In the table, 8 crystals of space group P6_3/mmc appear with their mean nearest-neighbour distance and c-axis thermal expansion coefficient at 300 K. Each value was calculated with PET-OMAD-S in UPET 0.3.1.

```
crystal,mean nearest-neighbour distance (Å),c-axis thermal expansion coefficient at 300 K (×10⁻⁶/K)
BaAgAs,2.91,36.2
NaNbSe2,2.68,24.6
Na3Sb,3.11,11.9
YCuO2,1.92,11.6
GaAuO2,2.02,5.3
GaCuO2,1.88,-0.9
Sn,2.82,-3.2
Na3As,2.94,-10.5
```

At one end of the range stood Na3Sb, with a mean nearest-neighbour distance of 3.11 Å, the largest mean nearest-neighbour distance in the table. At the other end stood GaCuO2, with 1.88 Å. Knowing the c-axis thermal expansion coefficient at 300 K of a crystal in this set did not tell us much about its mean nearest-neighbour distance.